Here are density of states near the Fermi level, distance to the site's neighbours and change in volume per atom of 10 point defects in crystals that contain carbon. Every number comes from an r2SCAN calculation in the unnamed code.

<table>
<tr><th>crystal</th><th>crystal structure</th><th>defect</th><th>DOS within 0.4 eV of the Fermi level (states/eV per atom)</th><th>mean distance to neighbours (Å)</th><th>change in volume (%)</th></tr>
<tr><td>Cr23C6</td><td>Fm-3m</td><td>B-doped, cell of 29 atoms</td><td>0.78</td><td>2.13</td><td>0.7</td></tr>
<tr><td>GaMo2C</td><td>P6_3/mmc</td><td>Cd-doped, cell of 32 atoms</td><td>0.54</td><td>2.96</td><td>1.0</td></tr>
<tr><td>Zr6CN3</td><td>R3</td><td>F-doped, cell of 30 atoms</td><td>0.47</td><td>2.40</td><td>0.8</td></tr>
<tr><td>ZrV2CN2</td><td>P3m1</td><td>12.5% S</td><td>0.44</td><td>2.44</td><td>5.7</td></tr>
<tr><td>Ga2Mo2C</td><td>P6_3/mmc</td><td>6.25% V</td><td>0.42</td><td>2.03</td><td>−0.7</td></tr>
<tr><td>Ta2Mo2CN</td><td>I-4m2</td><td>W-doped, cell of 30 atoms</td><td>0.42</td><td>2.15</td><td>0.0</td></tr>
<tr><td>HfNbCN</td><td>R3m</td><td>25% Zr</td><td>0.32</td><td>2.29</td><td>0.5</td></tr>
<tr><td>Ti5C2N3</td><td>C2/m</td><td>4.76% B</td><td>0.31</td><td>2.16</td><td>0.5</td></tr>
<tr><td>Ti7C3N4</td><td>R3m</td><td>14.3% Zr</td><td>0.30</td><td>2.27</td><td>4.1</td></tr>
<tr><td>Ta2NbCN2</td><td>Pm</td><td>Hf-doped, cell of 36 atoms</td><td>0.24</td><td>2.23</td><td>0.7</td></tr>
</table>

Knowing the density of states near the Fermi level of a crystal here tells you little about its change in volume per atom. The density of states near the Fermi level of B-doped Cr23C6 is the highest in the set (0.78 states/eV per atom), and that of Hf-doped Ta2NbCN2 is the lowest (0.24 states/eV per atom).